**Computed values for films with (001) faces: mean nearest-neighbour distance and maximum atomic spin moment**

What follows is a table of 11 films with (001) faces. The mean nearest-neighbour distance and maximum atomic spin moment given for each were calculated in VASP with PBE.

```json
[
  {"crystal": "GdN(001)", "crystal structure": "–", "film": "10 Å, Gd at the surface", "mean nearest-neighbour distance (Å)": 2.3640, "max. spin moment of an atom (μB)": 6.80},
  {"crystal": "Fe(001)", "crystal structure": "bcc", "film": "11.3 Å", "mean nearest-neighbour distance (Å)": 2.4474, "max. spin moment of an atom (μB)": 2.95},
  {"crystal": "LaMnSi2(001)", "crystal structure": "Cmcm", "film": "8.1 Å", "mean nearest-neighbour distance (Å)": 2.5425, "max. spin moment of an atom (μB)": 2.95},
  {"crystal": "LiErO2(001)", "crystal structure": "I4_1/amd", "film": "5.2 Å", "mean nearest-neighbour distance (Å)": 2.1670, "max. spin moment of an atom (μB)": 2.85},
  {"crystal": "VF2(001)", "crystal structure": "rutile", "film": "4.9 Å", "mean nearest-neighbour distance (Å)": 2.0260, "max. spin moment of an atom (μB)": 2.74},
  {"crystal": "Fe2Ni3(001)", "crystal structure": "Immm", "film": "6.3 Å", "mean nearest-neighbour distance (Å)": 2.4434, "max. spin moment of an atom (μB)": 2.73},
  {"crystal": "MnB(001)", "crystal structure": "Pnma", "film": "8.2 Å", "mean nearest-neighbour distance (Å)": 1.9352, "max. spin moment of an atom (μB)": 2.41},
  {"crystal": "Fe4B3(001)", "crystal structure": "C2/c", "film": "11.2 Å", "mean nearest-neighbour distance (Å)": 1.9443, "max. spin moment of an atom (μB)": 2.29},
  {"crystal": "Co3Cu2(001)", "crystal structure": "Immm", "film": "12.6 Å", "mean nearest-neighbour distance (Å)": 2.4512, "max. spin moment of an atom (μB)": 1.66},
  {"crystal": "Sr2VO4(001)", "crystal structure": "I4/mmm", "film": "6.4 Å", "mean nearest-neighbour distance (Å)": 2.1485, "max. spin moment of an atom (μB)": 0.71},
  {"crystal": "Al2CoNi(001)", "crystal structure": "Cmcm", "film": "8.2 Å", "mean nearest-neighbour distance (Å)": 2.4417, "max. spin moment of an atom (μB)": 0.00}
]
```

- For the crystals at hand, the maximum atomic spin moment does not follow the mean nearest-neighbour distance in any recognisable way.
- Fe2Ni3(001) and Al2CoNi(001) have nearly the same mean nearest-neighbour distance, 2.4434 Å and 2.4417 Å, but clearly different maximum atomic spin moment: 2.73 μB for Fe2Ni3(001) and 0.00 μB for Al2CoNi(001).
- The maximum atomic spin moment spans a range from 0.00 μB for Al2CoNi(001) up to 6.80 μB for GdN(001).